## Computed bulk modulus, Young's modulus, mean nearest-neighbour distance and elastic constant C13 across crystals that contain tin

We report the bulk modulus, Young's modulus, mean nearest-neighbour distance and elastic constant C13 of 8 crystals that contain tin, calculated at the MACE-MPA-0 level with MACE.

```
crystal,structure,bulk modulus (GPa),Young's modulus (GPa),mean nearest-neighbour distance (Å),C13 (GPa)
Ge7Sn2C3,P3m1,54.6,43.22,2.16,43.4
InAu2Sn2Sb,P-4m2,64.5,21.63,2.93,51.3
Si5Sn,P3m1,76.3,92.51,2.41,45.6
YVNi2Sn2,R3m,91.8,95.74,2.53,67.0
TaSnC2,P-4m2,114.2,96.61,2.13,92.5
NiCuSn,I4mm,116.8,95.58,2.61,93.8
Ta4SnPbC4,P3m1,119.9,64.88,2.17,74.7
SnSiO4,P-42_1m,209.8,317.96,1.84,148.4
```

We find the lowest bulk modulus for Ge7Sn2C3, 54.6 GPa, and the highest for SnSiO4, 209.8 GPa. The data show a tendency for bulk modulus to be higher where elastic constant C13 is higher. Compared with Si5Sn, InAu2Sn2Sb has a higher elastic constant C13 (51.3 GPa versus 45.6 GPa) and yet a lower bulk modulus (64.5 GPa versus 76.3 GPa).